**Films that contain carbon: mean nearest-neighbour distance and surface energy**

We report here the mean nearest-neighbour distance and surface energy of 17 films that contain carbon, each calculated with MACE-MPA-0 in MACE.

\begin{tabular}{lrrrr}
\hline
crystal & crystal structure & film & mean nearest-neighbour distance (Å) & surface energy (J/m²) \\
\hline
TiTaC2(110) & P4/mmm & 6.6 Å & 2.14 & 2.1 \\
Ti4C3N(11-20) & R-3m & 4.5 Å & 2.06 & 3.4 \\
HfTaC2(110) & P4/mmm & 6.8 Å & 2.23 & 2.0 \\
K2PtC2(11-20) & P-3m1 & 12.7 Å & 2.08 & 0.3 \\
NbC(10-10) & NiAs type & 8.1 Å & 2.20 & 2.3 \\
TaNbC2(11-20) & R-3m & 9.4 Å & 2.17 & 2.6 \\
HfNbCN(11-20) & R3m & 9.4 Å & 2.15 & 2.5 \\
Co2SeC(100) & Pmn2\_1 & 5.6 Å & 1.88 & 0.6 \\
Ga2CO(11-20) & P3m1 & 9.9 Å & 1.94 & 0.7 \\
TaNbCN(11-20) & P3m1 & 9.0 Å & 2.15 & 2.4 \\
WC(10-10) & NiAs type & 10.1 Å & 2.17 & 3.2 \\
Hf3Ti2C5(010) & Immm & 4.5 Å & 2.16 & 2.0 \\
VTl2CS(11-20) & P-6m2 & 3.5 Å & 2.39 & 0.7 \\
Ti5C2N3(010) & Immm & 8.5 Å & 2.07 & 1.7 \\
Ta2NbC3(001) & Cmcm & 6.7 Å & 2.17 & 1.9 \\
Si2Ge2SnC(100) & Imm2 & 7.2 Å & 2.18 & 0.8 \\
Zr2CN(11-20) & R-3m & 8.2 Å & 2.22 & 2.9 \\
\hline
\end{tabular}

Of all entries, Ti4C3N(11-20) has the highest surface energy (3.4 J/m²) and K2PtC2(11-20) the lowest (0.3 J/m²). Within this set, the mean nearest-neighbour distance shows no evident dependence on the surface energy. The 5 crystals that contain nitrogen have a mean surface energy of 2.6 J/m², compared with 1.6 J/m² for the rest.